These are calculated values, not measured ones: lattice parameter b, lattice parameter a and band gap for 6 crystals of space group Cmm2 that contain arsenic, computed with r2SCAN using the unnamed code.

```
crystal      b (Å)  a (Å)  band gap (eV)
AlGa3As2N2   7.207  7.141            0.0
AlGa3Bi2As2  8.480  8.478            0.0
AlGa3Sb2As2  8.356  8.355            0.5
Al2In2Sb3As  8.841  8.802            0.6
Ga2In2AsP3   8.090  8.064            1.0
Al2In2AsP3   8.116  8.088            1.6
```

The mean band gap is 1.1 eV among the 3 crystals that contain indium and 0.2 eV among the others. For this set, knowing the lattice parameter b tells you little about the band gap.